**Results for zinc-doped crystals: change in volume per atom and density of states near the Fermi level**

Each row of the table is one of 10 zinc-doped crystals. The columns give the change in volume per atom and density of states near the Fermi level. All entries were obtained with PBEsol in the unnamed code.

| crystal | crystal structure | defect | change in volume (%) | DOS within 0.4 eV of the Fermi level (states/eV per atom) |
|---|---|---|---|---|
| Ni | fcc | Zn-doped, cell of 27 atoms | 0.7 | 1.46 |
| Fe2Ni | Immm | Zn-doped, cell of 27 atoms | 0.6 | 1.01 |
| Ti2VPt | Heusler | Zn-doped, cell of 32 atoms | 0.3 | 1.00 |
| MnCrAs | P4/nmm | Zn-doped, cell of 24 atoms | 2.1 | 0.86 |
| GaFe3 | Cu3Au type | Zn-doped, cell of 32 atoms | −0.2 | 0.73 |
| TiTaAl2 | P4/mmm | Zn-doped, cell of 32 atoms | −0.3 | 0.63 |
| TiAu | P4/nmm | Zn-doped, cell of 32 atoms | −0.5 | 0.59 |
| Ag3AuPb3Sb | Pmm2 | Zn-doped, cell of 32 atoms | −3.9 | 0.38 |
| CaPd5Se | P4/mmm | Zn-doped, cell of 28 atoms | −2.1 | 0.36 |
| AlPd | P2_13 | Zn-doped, cell of 32 atoms | 0.0 | 0.30 |

Zn-doped Ni has the highest density of states near the Fermi level of the table, 1.46 states/eV per atom. Zn-doped AlPd has the lowest, 0.30 states/eV per atom. Where the density of states near the Fermi level is higher, the change in volume per atom is mostly larger too. An exception appears with Zn-doped TiAu and Zn-doped AlPd. With 0.59 states/eV per atom, Zn-doped TiAu has the higher density of states near the Fermi level, while Zn-doped AlPd has 0.30 states/eV per atom. The change in volume per atom of Zn-doped TiAu, −0.5 %, is smaller than the 0.0 % of Zn-doped AlPd.